## Calculated maximum shift of a host atom, density of states near the Fermi level, outward shift of the neighbours and maximum atomic spin moment of point defects in crystals that contain chromium

This table covers 15 point defects in crystals that contain chromium. The maximum shift of a host atom, density of states near the Fermi level, outward shift of the neighbours and maximum atomic spin moment shown for each were computed with PBE, and the runs were done in VASP 6.6.1.

```
crystal   crystal structure                                                    defect  max. shift of a host atom (Å)  DOS within 0.4 eV of the Fermi level (states/eV per atom)  mean outward shift of neighbours (Å)  max. spin moment of an atom (μB)
CrO2               P4_2/mnm                              Cr vacancy, cell of 23 atoms                          0.231                                                       0.37                                  0.18                              1.91
NbCrC2                 R-3m                               C vacancy, cell of 27 atoms                          0.211                                                       0.57                                  0.15                              1.78
Cr2HgS4              spinel                              Cr vacancy, cell of 27 atoms                          0.211                                                       0.31                                  0.14                              2.89
ZrHfCrN3               P3m1                              Cr vacancy, cell of 23 atoms                          0.100                                                       0.28                                  0.09                              1.92
CrPdO2                 R-3m                              Pd vacancy, cell of 27 atoms                          0.088                                                       0.47                                  0.09                              2.74
Ti4Cr2CN              P-3m1                               C vacancy, cell of 31 atoms                          0.075                                                       0.86                                  0.07                              2.21
NaCrN2                I-42d                              Na vacancy, cell of 31 atoms                          0.342                                                       0.43                                  0.06                              0.71
Cr2FeS4              spinel                              Fe vacancy, cell of 27 atoms                          0.059                                                       0.44                                  0.02                              3.21
TiCrCo4               F-43m                       Ti-on-Co antisite, cell of 24 atoms                          0.099                                                       1.42                                  0.02                              2.59
CrSi2                I4/mmm                       Cr-on-Si antisite, cell of 27 atoms                          0.041                                                       0.32                                  0.01                              2.06
Cr2Se3                  R-3                Cr vacancy (site 1 of 3), cell of 29 atoms                          0.198                                                       0.38                                  0.00                              3.09
MnCrO4                 Cmmm                       Mn-on-Cr antisite, cell of 24 atoms                          0.010                                                       0.32                                  0.00                              2.54
Cr2W2CN                P4mm  Cr-on-W antisite (next to 1 C and 4 N), cell of 24 atoms                          0.047                                                       0.51                                 −0.03                              2.07
NbCrN                P4/nmm                       Cr-on-Nb antisite, cell of 24 atoms                          0.064                                                       0.47                                 −0.05                              2.08
ZrTiCrN3               P3m1                       Ti-on-Zr antisite, cell of 24 atoms                          0.075                                                       0.42                                 −0.06                              2.33
```

As a rule, the outward shift of the neighbours is larger where the maximum shift of a host atom is larger, with some exceptions. Compare the Cr vacancy in Cr2Se3 and the C vacancy in Ti4Cr2CN. The maximum shift of a host atom is larger for the Cr vacancy in Cr2Se3 (0.198 Å against 0.075 Å), but the outward shift of the neighbours of the Cr vacancy in Cr2Se3 is smaller (0.00 Å against 0.07 Å), contrary to the trend. A second exception is the Ti-on-Zr antisite in ZrTiCrN3 against the Cr-on-Si antisite in CrSi2: the Ti-on-Zr antisite in ZrTiCrN3 has the larger maximum shift of a host atom (0.075 Å against 0.041 Å), yet its outward shift of the neighbours of −0.06 Å is smaller than the 0.01 Å of the Cr-on-Si antisite in CrSi2. In this table, the Na vacancy in NaCrN2 has the largest maximum shift of a host atom, at 0.342 Å, and the Mn-on-Cr antisite in MnCrO4 the smallest, at 0.010 Å.